I ran PET-OMat-S calculations in UPET for 9 point defects in crystals that contain zirconium, and the table collects the resulting change in volume per atom and distance to the site's neighbours.

| crystal | crystal structure | defect | change in volume (%) | mean distance to neighbours (Å) |
|---|---|---|---|---|
| ZrTi2 | P6/mmm | 16.7% Y | 1.8 | 3.1557 |
| ZrSe2 | Pca2_1 | Hf-doped, cell of 24 atoms | -0.2 | 2.7517 |
| ZrPtGe | half-Heusler | Ti-doped, cell of 24 atoms | -1.2 | 2.6056 |
| ZrV2 | cubic Laves | Cr-doped, cell of 24 atoms | -0.3 | 2.4963 |
| ZrHfC2 | R-3m | 7.14% F | 0.8 | 2.4823 |
| Zr3HfN4 | Pmmm | 16.7% Bi | 4.8 | 2.4337 |
| ZrMoN2 | P-6m2 | 12.5% W | 0.0 | 2.1389 |
| ZrHf3O8 | Pmm2 | 12.5% N | 1.0 | 2.1056 |
| ZrCrO3 | Pnma | 4.17% N | -1.7 | 2.0735 |

The distances to the site's neighbours range from 2.0735 Å for ZrCrO3 with 4.17% N up to 3.1557 Å for ZrTi2 with 16.7% Y. Here the distance to the site's neighbours and the change in volume per atom appear to go their own ways. With a distance to the site's neighbours of 2.1056 Å for ZrHf3O8 with 12.5% N and 2.0735 Å for ZrCrO3 with 4.17% N, the two are nearly alike in that respect. Their changes in volume per atom, 1.0 % and -1.7 %, are not.